The table gives maximum atomic spin moment and distance to the site's neighbours for 7 point defects in crystals that contain magnesium, calculated with LDA in VASP.

```
crystal    crystal structure                      defect  max. spin moment of an atom (μB)  mean distance to neighbours (Å)
MgZnO2                  P3m1  Cu-doped, cell of 36 atoms                              0.58                            1.953
MgO                 P4_2/mnm  Fe-doped, cell of 32 atoms                              3.44                            1.974
Mg4CdCuO6               P2/m                     4.17% N                              0.66                            2.111
Mg2Zn3O5                  Cm  Ag-doped, cell of 30 atoms                              0.29                            2.170
Mg4I3Br5                   –              11.1% S, sheet                              0.37                            2.448
Mg5Te3Se2               R-3m  Mn-doped, cell of 30 atoms                              4.14                            2.774
MgCdTe2               P4/mmm   V-doped, cell of 32 atoms                              1.98                            2.775
```

Of the crystals listed, V-doped MgCdTe2 has the largest distance to the site's neighbours (2.775 Å). The smallest belongs to Cu-doped MgZnO2 (1.953 Å). There is no clear relation between the distance to the site's neighbours and the maximum atomic spin moment in this table. Mean distance to the site's neighbours: 2.052 Å for the 4 crystals that contain oxygen, 2.666 Å for the rest. Cu-doped MgZnO2 and Fe-doped MgO have nearly the same distance to the site's neighbours (1.953 Å and 1.974 Å) but clearly different maximum atomic spin moment: 0.58 μB against 3.44 μB.